# Density and mean nearest-neighbour distance of crystals of two elements

Using HISS in the unnamed code, we calculated the density and mean nearest-neighbour distance of 14 crystals of two elements, and the results are listed below. The mean atomic mass is not a calculated result. It follows directly from the formula.

```json
[
  {"crystal": "PbTe (rock salt)", "mean atomic mass (u)": 167.4, "density (g/cm³)": 8.10, "mean nearest-neighbour distance (Å)": 3.2497},
  {"crystal": "PbSe (rock salt)", "mean atomic mass (u)": 143.1, "density (g/cm³)": 8.16, "mean nearest-neighbour distance (Å)": 3.0768},
  {"crystal": "Mg2Ge3 (C2/m)", "mean atomic mass (u)": 53.3, "density (g/cm³)": 4.58, "mean nearest-neighbour distance (Å)": 2.8569},
  {"crystal": "GaSb (rock salt)", "mean atomic mass (u)": 95.7, "density (g/cm³)": 6.83, "mean nearest-neighbour distance (Å)": 2.8555},
  {"crystal": "Pt3Rh (Cu3Au type)", "mean atomic mass (u)": 172.0, "density (g/cm³)": 19.58, "mean nearest-neighbour distance (Å)": 2.7428},
  {"crystal": "ZnTe (zinc blende)", "mean atomic mass (u)": 96.5, "density (g/cm³)": 5.63, "mean nearest-neighbour distance (Å)": 2.6446},
  {"crystal": "InAs (zinc blende)", "mean atomic mass (u)": 94.9, "density (g/cm³)": 5.65, "mean nearest-neighbour distance (Å)": 2.6257},
  {"crystal": "InCu5 (P-62m)", "mean atomic mass (u)": 72.1, "density (g/cm³)": 8.91, "mean nearest-neighbour distance (Å)": 2.6233},
  {"crystal": "TaAs (rock salt)", "mean atomic mass (u)": 127.9, "density (g/cm³)": 12.11, "mean nearest-neighbour distance (Å)": 2.5982},
  {"crystal": "Zr2N (Pnnm)", "mean atomic mass (u)": 65.5, "density (g/cm³)": 6.84, "mean nearest-neighbour distance (Å)": 2.2526},
  {"crystal": "SiS2 (P3_221)", "mean atomic mass (u)": 30.7, "density (g/cm³)": 2.40, "mean nearest-neighbour distance (Å)": 2.1230},
  {"crystal": "GaN (wurtzite)", "mean atomic mass (u)": 41.9, "density (g/cm³)": 6.24, "mean nearest-neighbour distance (Å)": 1.9319},
  {"crystal": "AlN (wurtzite)", "mean atomic mass (u)": 20.5, "density (g/cm³)": 3.33, "mean nearest-neighbour distance (Å)": 1.8777},
  {"crystal": "Mg2C3 (C2/m)", "mean atomic mass (u)": 16.9, "density (g/cm³)": 2.62, "mean nearest-neighbour distance (Å)": 1.6759}
]
```

Crystals with a larger mean nearest-neighbour distance tend to have a higher mean atomic mass as well, though there are exceptions. Counterexample: Mg2Ge3, mean nearest-neighbour distance 2.8569 Å, mean atomic mass 53.3 u, against TaAs, mean nearest-neighbour distance 2.5982 Å, mean atomic mass 127.9 u. The mean nearest-neighbour distance is larger for Mg2Ge3, the mean atomic mass lower.